Scope: 6 crystals that contain silver. Quantities: volume per atom and elastic constant C11. All were calculated with PBE in SIESTA 5.4.2.

| crystal | volume per atom (Å³) | C11 (GPa) |
|---|---|---|
| CaLiAlAg (F-43m) | 20.24 | 54 |
| AlAgTe2 (I-42d) | 31.45 | 68 |
| AlAgSe2 (I-42d) | 25.47 | 73 |
| AlAgS2 (I-42d) | 21.84 | 82 |
| InAg3 (Cu3Au type) | 19.19 | 97 |
| Zn2CdAg (Heusler) | 16.60 | 106 |

In most cases, a higher elastic constant C11 goes with a smaller volume per atom. AlAgSe2 and CaLiAlAg go against this. AlAgSe2 has the higher elastic constant C11 (73 GPa against 54 GPa), yet its volume per atom is larger: 25.47 Å³ against 20.24 Å³. The elastic constant C11 ranges from 54 GPa for CaLiAlAg to 106 GPa for Zn2CdAg.